This entry covers 17 crystals that contain oxygen. Their minimum direct gaps come from LDA calculations run in Quantum ESPRESSO 7.5. The structures used here come from an earlier relaxation with PBEsol. Keep in mind that the mean atomic mass comes straight from the formula, not from the calculations.

```
crystal           minimum direct gap (eV)  mean atomic mass (u)
ScBiO3 (P3m1)                         1.4                  60.4
MgZn2O3 (Imm2)                        1.5                  33.8
SnO2 (I4_1/amd)                       1.8                  50.2
TaSbO5 (I4mm)                         2.0                  54.7
ZrTi3O8 (Cm)                          2.6                  30.2
Y2GaInO6 (P-6m2)                      2.6                  45.8
TaNbO5 (Pmc2_1)                       2.7                  50.6
KSc2AgO4 (C2/m)                       2.7                  37.6
RbTcO4 (I4_1/a)                       3.5                  41.1
RbTaO3 (C2/m)                         3.6                  62.9
HfO2 (fluorite)                       3.7                  70.2
LaGaO3 (R-3c)                         3.8                  51.3
ZrGeO4 (I4_1/a)                       3.9                  38.0
YTaO4 (P2/c)                          4.4                  55.6
HfSiO4 (P2_1)                         4.8                  45.1
ScAlO3 (Pnma)                         4.8                  24.0
YOF (R-3m)                            4.9                  41.3
```

Looking at the minimum direct gap, ScBiO3 is at the low end of the table with 1.4 eV and YOF at the high end with 4.9 eV. The minimum direct gap and the mean atomic mass vary largely independently of each other across the table.